# Calculated work function and density of states near the Fermi level of films with (110) faces that contain tin

For 9 films with (110) faces that contain tin, the work function and density of states near the Fermi level were calculated with LDA using GPAW. The results are given in the table below. Before the properties were calculated, each structure had been relaxed at the PBEsol level.

| crystal | crystal structure | film | work function (eV) | DOS within 0.2 eV of the Fermi level (states/eV per atom) |
|---|---|---|---|---|
| Al5Cu7Sn2(110) | – | 14 Å, Sn at the surface | 4.178 | 0.32 |
| InAu3Sn2(110) | – | 15 Å, In at the surface | 4.607 | 0.39 |
| Au3Sn2Bi(110) | – | 15 Å, Bi at the surface | 4.315 | 0.40 |
| AuSn(110) | – | 15 Å, Au at the surface | 4.551 | 0.42 |
| Ge3Sn4(110) | C2/m | 8.0 Å | 4.330 | 0.43 |
| AgAu2Sn3(110) | – | 15 Å, Ag at the surface | 4.410 | 0.45 |
| Cu2AuSn3(110) | C2/m | 8.2 Å | 4.507 | 0.46 |
| Sn(110) | – | 12 Å, Sn at the surface | 4.606 | 0.57 |
| InSn2(110) | – | 12 Å, In at the surface | 4.164 | 0.65 |

Within this table, the density of states near the Fermi level could not be predicted from the work function. The crystals InAu3Sn2(110) and Sn(110) had nearly the same work function (4.607 eV and 4.606 eV) but clearly different values of density of states near the Fermi level (0.39 states/eV per atom and 0.57 states/eV per atom). With 0.65 states/eV per atom, InSn2(110) showed the highest density of states near the Fermi level of all entries. At the other end, the density of states near the Fermi level of Al5Cu7Sn2(110) was 0.32 states/eV per atom.